# Crystals that contain chlorine: mean nearest-neighbour distance and band gap

The mean nearest-neighbour distance and band gap of 8 crystals that contain chlorine fill the table below. None of these numbers is measured. The unnamed code computes them all with r2SCAN.

```json
[
  {"crystal": "Au2PCl", "structure": "R3m", "mean nearest-neighbour distance (Å)": 2.342, "band gap (eV)": 0.0},
  {"crystal": "Au4N3Cl3", "structure": "C2", "mean nearest-neighbour distance (Å)": 2.128, "band gap (eV)": 0.2},
  {"crystal": "Ag2ClF", "structure": "P4/mmm", "mean nearest-neighbour distance (Å)": 2.544, "band gap (eV)": 0.7},
  {"crystal": "K2NiCl4", "structure": "P4/mmm", "mean nearest-neighbour distance (Å)": 2.486, "band gap (eV)": 0.9},
  {"crystal": "Cs2PtI2Cl2", "structure": "Cmmm", "mean nearest-neighbour distance (Å)": 2.763, "band gap (eV)": 1.7},
  {"crystal": "K2SnCl6", "structure": "Fm-3m", "mean nearest-neighbour distance (Å)": 2.687, "band gap (eV)": 3.0},
  {"crystal": "CaCl2", "structure": "Pnnm", "mean nearest-neighbour distance (Å)": 2.743, "band gap (eV)": 6.0},
  {"crystal": "Na2ClF", "structure": "P4/mmm", "mean nearest-neighbour distance (Å)": 2.600, "band gap (eV)": 6.1}
]
```

Where the mean nearest-neighbour distance is larger, the band gap tends to be larger too. With a mean nearest-neighbour distance of 2.763 Å, Cs2PtI2Cl2 outranks Na2ClF at 2.600 Å. Its band gap, however, comes out smaller: 1.7 eV for Cs2PtI2Cl2 against 6.1 eV for Na2ClF. The band gap ranges from 0.0 eV for Au2PCl up to 6.1 eV for Na2ClF.